Table of distance to the site's neighbours and change in volume per atom for point defects in crystals that contain titanium

The table lists the distance to the site's neighbours and change in volume per atom of 16 point defects in crystals that contain titanium, calculated with r2SCAN in the unnamed code.

```
crystal     crystal structure                                           defect  mean distance to neighbours (Å)  change in volume (%)
Ti8C5                    R-3m                                         3.12% Zr                           2.2469                  1.06
TiCoNiSi6                P3m1                       Ru-doped, cell of 36 atoms                           2.3893                  1.64
Ti6C5N                   C2/m                       As-doped, cell of 36 atoms                           2.3566                  3.78
TiSi2                    Fddd  6.25% Sn, −3% biaxial strain in the (010) plane                           2.7161                  1.41
TiAlRu2               Heusler                        V-doped, cell of 32 atoms                           2.5832                 -0.54
Ti5Sn3               P6_3/mcm                       Al-doped, cell of 32 atoms                           2.8419                 -0.93
TiRuO4                   Cmmm                                          12.5% N                           1.9330                  2.79
ZrHfTi2Si8                 Cm                       Nb-doped, cell of 24 atoms                           2.7018                  0.55
Ti4Si3Ge                 Fmmm                                         8.33% As                           2.8498                  1.88
Ti4AlN3              P6_3/mmc                                           25% In                           2.9820                  1.22
TiNbAl6                  Cmmm                                         2.78% Sn                           2.8845                  0.83
SrTiO3                 I4/mcm                       Ru-doped, cell of 40 atoms                           1.9704                  0.16
TiZn3AgP4               P-43m                        C-doped, cell of 36 atoms                           2.0975                 -2.50
TiTa3C3                   R3m                                          8.33% P                           2.3451                  2.97
PbTiO3                 P2_1/m                       Sn-doped, cell of 30 atoms                           2.3827                 -1.20
Zr2HfTiSi4                 Pm                                           25% Nb                           2.6793                 -1.98
```

There is no clear link between distance to the site's neighbours and change in volume per atom here. As-doped Ti6C5N has the largest change in volume per atom in the table, 3.78 %, and C-doped TiZn3AgP4 the smallest change in volume per atom, -2.50 %. Ru-doped TiCoNiSi6 (2.3893 Å) and Sn-doped PbTiO3 (2.3827 Å) hardly differ in distance to the site's neighbours, but their change in volume per atom is 1.64 % and -1.20 %.